### Calculated minimum optical phonon frequency, volume per atom and Young's modulus of crystals that contain niobium

Listed below are the minimum optical phonon frequency, volume per atom and Young's modulus of 18 crystals that contain niobium. All values were obtained from PET-OMAD-S calculations in UPET.

| crystal | structure | min. optical phonon at Γ (cm⁻¹) | volume per atom (Å³) | Young's modulus (GPa) |
|---|---|---|---|---|
| NbBiTe4 | Pmn2_1 | 21.10 | 30.3 | 40 |
| Ba2Nb2O7 | C2/m | 58.94 | 20.1 | 44 |
| Li2NbSbSe6 | R-3 | -35.47 | 21.6 | 47 |
| NbWO5 | Pmc2_1 | 57.72 | 16.5 | 56 |
| Ta3Nb | P4/mmm | 81.04 | 17.6 | 64 |
| TiNbCu4 | Amm2 | 101.63 | 13.2 | 113 |
| Nb3W2 | Fmmm | 65.68 | 16.8 | 157 |
| Nb6AlPt | Pm-3 | 102.33 | 16.9 | 169 |
| NbSi3Ge2C2 | Cm | 63.75 | 14.2 | 190 |
| NbMo2 | Fmmm | 141.94 | 16.0 | 203 |
| Nb3Al3N8 | R-3m | 75.99 | 10.8 | 205 |
| TaNb2MoC2 | P3m1 | 47.21 | 13.3 | 218 |
| Nb3Ir | Pm-3n | 107.45 | 16.7 | 225 |
| Nb3MoSi8 | P2/m | 144.42 | 14.1 | 278 |
| TaNb2C3 | P-6m2 | 108.46 | 11.3 | 306 |
| Nb3VSiC3 | P3m1 | 64.50 | 11.7 | 320 |
| Nb6CN5 | C2/m | 100.94 | 10.7 | 359 |
| TaNbC2 | P4/nmm | 101.98 | 11.0 | 378 |

Crystals with a larger volume per atom tend to have a lower Young's modulus, although not without exception. Nb3Ir and TiNbCu4 do not follow this trend. Nb3Ir has the larger volume per atom (16.7 Å³ against 13.2 Å³), but its Young's modulus is higher (225 GPa against 113 GPa).

Of the crystals in the table, TaNbC2 has the highest Young's modulus (378 GPa) and NbBiTe4 the lowest Young's modulus (40 GPa). Grouping the table by whether the crystals contain carbon gives a mean Young's modulus of 295 GPa for those 6 crystals and 133 GPa for the others. Frequencies are reported such that imaginary values carry a negative sign. Any negative entry therefore implies that the corresponding structure is unstable as given.